# A table of crystals that contain rhodium and their net spin moment per atom and mean nearest-neighbour distance

This table collects 7 crystals that contain rhodium together with their net spin moment per atom and mean nearest-neighbour distance. The values come from calculations with PBE, run in GPAW 26.7.0.

```
crystal            net moment per atom (μB)  mean nearest-neighbour distance (Å)
Cu2PdRh3 (P-62m)                      0.278                                 2.68
Co2RhRu (P4/mmm)                      0.639                                 2.58
MnRh2Si (Heusler)                     1.165                                 2.60
MnRh2Ge (Heusler)                     1.185                                 2.64
Co9Rh2Ir (P-62m)                      1.423                                 2.51
CeIn5Rh (P4/mmm)                      0.092                                 2.93
Fe3RhN (Pm-3m)                        1.765                                 2.09
```

- As a general tendency, the mean nearest-neighbour distance is smaller where the net spin moment per atom is larger.
- The trend is not followed by MnRh2Ge and Co2RhRu. The net spin moment per atom of MnRh2Ge is larger (1.185 μB, against 0.639 μB for Co2RhRu), while the mean nearest-neighbour distance of MnRh2Ge, at 2.64 Å, is larger than the 2.58 Å of Co2RhRu.
- The largest mean nearest-neighbour distance belongs to CeIn5Rh (2.93 Å), and the smallest to Fe3RhN (2.09 Å).